# Minimum direct gaps, crystals that contain scandium

Listed below are 6 crystals that contain scandium. Their minimum direct gaps were calculated in Quantum ESPRESSO 7.5 with HSE06. Prior structure relaxation: PBE+D3(BJ). Mean atomic mass comes from the formula alone.

| crystal | mean atomic mass (u) | minimum direct gap (eV) |
|---|---|---|
| ScAgI4 (P2/m) | 110 | 1.92 |
| LuScI2O2 (P4mm) | 84 | 4.01 |
| ScAgBr4 (P2/m) | 79 | 2.62 |
| ScNbP2I2 (Pm) | 76 | 1.33 |
| LuScBr2O2 (P4mm) | 69 | 5.15 |
| ScNbP2Br2 (Pm) | 60 | 1.47 |

Minimum direct gap is largest for LuScBr2O2 (5.15 eV) and smallest for ScNbP2I2 (1.33 eV). Here, knowing minimum direct gap says little about mean atomic mass.

The calculations leave open whether every crystal here can be made. Some are known only on paper.